### Calculated maximum gap near the Fermi level, maximum shift of a host atom and defect formation energy for point defects in crystals that contain tellurium

Calculations with r2SCAN in VASP 6.6.1 gave the maximum gap near the Fermi level, maximum shift of a host atom and defect formation energy listed here. The table holds 8 point defects in crystals that contain tellurium.

| crystal | crystal structure | defect | max. gap near the Fermi level (eV) | max. shift of a host atom (Å) | defect formation energy (eV) |
|---|---|---|---|---|---|
| Ga2Te5 | I4/m | Ga vacancy, cell of 27 atoms | 1.2 | 0.2 | 2.2 |
| AlGaAg2Te4 | I-4 | Al interstitial, cell of 33 atoms | 0.2 | 2.3 | 2.1 |
| MgCdTe2 | P-4m2 | Te interstitial, cell of 33 atoms | 1.8 | 1.4 | 1.7 |
| GeSb2Te4 | – | Ge-on-Te antisite (next to 3 Sb), sheet, cell of 28 atoms | 0.6 | 0.3 | 1.4 |
| Ge2PbTe2Se | P3m1 | Ge-on-Pb antisite, cell of 24 atoms | 0.7 | 0.2 | 0.9 |
| Pb4TeSe2S | C2/m | Te-on-S antisite, cell of 32 atoms | 0.8 | 0.2 | 0.4 |
| Cd4Te2SeS | R3m | S-on-Se antisite, cell of 32 atoms | 0.5 | 0.1 | 0.0 |
| Zn4TeSe3 | P-43m | Se-on-Te antisite, cell of 32 atoms | 1.6 | 0.1 | -0.7 |

Maximum shift of a host atom does not tell us much about maximum gap near the Fermi level here. There is no clear pattern. The Te interstitial in MgCdTe2 has the largest maximum gap near the Fermi level, at 1.8 eV. The Al interstitial in AlGaAg2Te4 has the smallest, at 0.2 eV. The defects are neutral. Their energies are for atoms exchanged with the pure elements.